# Computed volume per atom, transverse speed of sound and elastic constant C44 across crystals of three elements

None of the values below were measured. The volume per atom, transverse speed of sound and elastic constant C44 of these 19 crystals of three elements were calculated with PET-OMat-S in UPET 0.3.1.

| crystal | volume per atom (Å³) | transverse speed of sound (km/s) | C44 (GPa) |
|---|---|---|---|
| Mg2SnS3 (P-3m1) | 20.30 | 3.316 | 43.88 |
| Hf6AlSn (Pm-3) | 21.23 | 1.972 | 36.23 |
| LaPd2Si3 (P6/mmm) | 17.53 | 2.288 | 32.39 |
| K6ZnTe4 (P6_3mc) | 40.26 | 1.522 | 7.29 |
| CdSn3O4 (Pm-3m) | 15.98 | 2.126 | 27.62 |
| RbAl6Au4 (P-6m2) | 19.20 | 2.031 | 42.01 |
| Co5Ni4Pt (P3m1) | 11.50 | 2.947 | 70.70 |
| Al3RhN (Pm-3m) | 12.34 | 2.946 | 64.65 |
| In7As3P4 (R3m) | 27.79 | 2.422 | 25.26 |
| TaNbC (P-3m1) | 14.13 | 2.950 | 74.47 |
| VCrN2 (P6_3/mmc) | 8.40 | 6.146 | 244.51 |
| CoCuPt2 (R3m) | 13.80 | 2.289 | 59.69 |
| TiAl2Ag (P4/mmm) | 16.25 | 3.237 | 67.01 |
| In3As2P (P3m1) | 28.57 | 2.332 | 24.09 |
| Si5PbN8 (I-4) | 10.93 | 4.729 | 139.70 |
| K4CdAs2 (R-3m) | 39.56 | 1.680 | 4.93 |
| MnCo2Ge (Heusler) | 11.79 | 3.225 | 128.68 |
| CoSiGe (half-Heusler) | 13.97 | 2.916 | 58.97 |
| KMgSb (P4/nmm) | 32.62 | 2.109 | 11.03 |

As a rule, elastic constant C44 and transverse speed of sound rise together in this table. RbAl6Au4 and In3As2P go against this tendency. RbAl6Au4 has the higher elastic constant C44 (42.01 GPa against 24.09 GPa), yet its transverse speed of sound is lower than that of In3As2P: 2.031 km/s compared with 2.332 km/s. Likewise, the elastic constant C44 of Co5Ni4Pt is higher than that of Mg2SnS3, 70.70 GPa compared with 43.88 GPa, and still its transverse speed of sound is lower: 2.947 km/s for Co5Ni4Pt, 3.316 km/s for Mg2SnS3. Looking at transverse speed of sound alone, VCrN2 leads with 6.146 km/s, and K6ZnTe4 trails with 1.522 km/s.